Table of mean nearest-neighbour distance and work function for single layers

The following table contains the mean nearest-neighbour distance and work function of 6 single layers. None of the values are measured. They were obtained from calculations with AM05 in SIESTA.

```
crystal     mean nearest-neighbour distance (Å)  work function (eV)
ZrHfTe2Se2                                2.732                 4.8
NbSeS                                     2.511                 5.7
NbTe2                                     2.807                 5.0
NbSe2                                     2.608                 5.6
NbS2                                      2.469                 6.1
NbWS4                                     2.417                 6.0
```

The work function and the mean nearest-neighbour distance tend to move in opposite directions: most crystals with a larger work function have a smaller mean nearest-neighbour distance. The comparison of NbTe2 with ZrHfTe2Se2 runs against this pattern. Although NbTe2 has a larger work function (5.0 eV versus 4.8 eV), its mean nearest-neighbour distance of 2.807 Å is larger than that of ZrHfTe2Se2 (2.732 Å).